**The band gap, mean nearest-neighbour distance and lattice parameter c of crystals of space group C2**

This table covers 12 crystals of space group C2. For each, the band gap, mean nearest-neighbour distance and lattice parameter c were computed with optB88-vdW. CP2K was used.

| crystal | band gap (eV) | mean nearest-neighbour distance (Å) | c (Å) |
|---|---|---|---|
| ZrTaSi2Ge2 | 0.0 | 2.662 | 5.16 |
| HfTiSi2Ge2 | 0.0 | 2.660 | 5.13 |
| AuSnAs | 0.0 | 2.604 | 6.78 |
| TiVSi2Ge2 | 0.0 | 2.571 | 4.95 |
| Nb3AsP2 | 0.0 | 2.564 | 7.60 |
| Al2Ag2SeS3 | 1.7 | 2.365 | 5.91 |
| Li2Al2SeS3 | 3.5 | 2.328 | 5.68 |
| Al2Cu2SeS3 | 1.4 | 2.306 | 5.43 |
| Ti2Ta3NbC6 | 0.0 | 2.194 | 5.43 |
| SeS5 | 1.4 | 2.143 | 7.54 |
| Si2SnO6 | 3.3 | 1.668 | 5.65 |
| SiO2 | 6.3 | 1.625 | 4.92 |

At the top of the range in mean nearest-neighbour distance stands ZrTaSi2Ge2, with 2.662 Å. At the bottom stands SiO2, with 1.625 Å. On the whole, the band gap is smaller in crystals whose mean nearest-neighbour distance is larger. The trend is not without exceptions.

Al2Ag2SeS3 is an exception. Its mean nearest-neighbour distance is larger than that of Ti2Ta3NbC6 (2.365 Å against 2.194 Å). Yet its band gap, 1.7 eV, is larger than that of Ti2Ta3NbC6, 0.0 eV. Li2Al2SeS3 and SeS5 also go against the tendency. Li2Al2SeS3 has the larger mean nearest-neighbour distance (2.328 Å against 2.143 Å). Yet its band gap is larger than that of SeS5: 3.5 eV against 1.4 eV.